# Overview of electron affinity, ionisation energy and minimum direct gap in films with (110) faces

Below are the electron affinity, ionisation energy and minimum direct gap of 8 films with (110) faces. Every value was computed with LDA using GPAW. For the structures, we used geometries relaxed with PBEsol.

\begin{tabular}{lrrrrr}
\hline
crystal & crystal structure & film & electron affinity (eV) & ionisation energy (eV) & minimum direct gap (eV) \\
\hline
SiGe(110) & zinc blende & 13.8 Å, H-capped & 3.734 & 4.5 & 0.82 \\
GaAlAs2(110) & Pmn2\_1 & 3.6 Å & 4.743 & 5.0 & 0.29 \\
AlSb(110) & zinc blende & 8.7 Å & 4.392 & 5.1 & 1.19 \\
GaN(110) & zinc blende & 4.8 Å & 4.605 & 5.9 & 1.81 \\
CdSe(110) & zinc blende & 4.3 Å & 4.155 & 5.9 & 1.76 \\
InAlN2(110) & I-42d & 6.6 Å & 4.613 & 5.6 & 1.30 \\
Mg2Sn(110) & antifluorite & 9.5 Å & 3.640 & 3.9 & 0.30 \\
InAs(110) & – & 11 Å, As at the surface & 4.513 & 5.1 & 0.54 \\
\hline
\end{tabular}

There is a general tendency here: where the minimum direct gap is larger, the ionisation energy is usually higher as well. This does not hold for SiGe(110) and GaAlAs2(110). The minimum direct gap of SiGe(110) is larger (0.82 eV against 0.29 eV), but its ionisation energy of 4.5 eV is lower than the 5.0 eV of GaAlAs2(110). In this set, GaAlAs2(110) has the smallest minimum direct gap, at 0.29 eV, and GaN(110) the largest minimum direct gap, at 1.81 eV.